In this table, 7 crystals of three elements appear with their elastic constant C13, bulk modulus and Poisson's ratio. None of the numbers were measured. All were calculated with PBEsol in VASP.

| crystal | C13 (GPa) | bulk modulus (GPa) | Poisson's ratio |
|---|---|---|---|
| AlBSb2 (R3m) | 38.4 | 67 | 0.2561 |
| In4SbP3 (I-42m) | 46.7 | 59 | 0.2919 |
| Bi2SO2 (I4/mmm) | 47.7 | 93 | 0.3887 |
| Ba2SrF6 (P-3m1) | 51.0 | 69 | 0.3250 |
| Al2CuAg (R3m) | 76.0 | 110 | 0.3292 |
| AlCoCu (I4mm) | 151.8 | 174 | 0.3000 |
| NiPtRu2 (P3m1) | 189.8 | 294 | 0.3285 |

Of all entries, NiPtRu2 has the highest bulk modulus (294 GPa) and In4SbP3 the lowest (59 GPa). As a tendency, elastic constant C13 and bulk modulus rise together. Entries with a higher elastic constant C13 generally show a higher bulk modulus. Against this tendency, In4SbP3 has a higher elastic constant C13 than AlBSb2 (46.7 GPa against 38.4 GPa) but a lower bulk modulus (59 GPa against 67 GPa).